For 9 zinc-doped crystals, substitution energy and distance to the site's neighbours were calculated with PBEsol using VASP. The results are listed below.

```
crystal   crystal structure                                                                defect  substitution energy (eV)  mean distance to neighbours (Å)
GaPd5As              P4/mmm                                            Zn-doped, cell of 28 atoms                     0.547                            2.756
TiAl4Cu              I4/mmm                                            Zn-doped, cell of 24 atoms                    -0.167                            2.683
Zr2InC             P6_3/mmc                                            Zn-doped, cell of 32 atoms                     1.041                            3.215
Mg3Te2Se               Imm2                                            Zn-doped, cell of 30 atoms                     0.981                            2.602
In2AsP                 P3m1                                            Zn-doped, cell of 36 atoms                     0.514                            2.421
AlInSbAs                R3m                                            Zn-doped, cell of 28 atoms                     0.753                            2.561
NaAlSi               P4/nmm  Zn-doped, +0.75% biaxial strain in the (001) plane, cell of 24 atoms                     0.262                            2.584
Al2Ni             CdI2 type                                            Zn-doped, cell of 27 atoms                     0.423                            2.520
Mg4GaBi                R-3m                                            Zn-doped, cell of 24 atoms                     0.372                            3.049
```

Distance to the site's neighbours does not follow substitution energy in any clear way across this table. Of the crystals, 4 contain aluminium. Their distance to the site's neighbours averages 2.587 Å, against 2.809 Å for the remainder.

Energies are for neutral defects, referenced to the pure elements as the source and sink of atoms.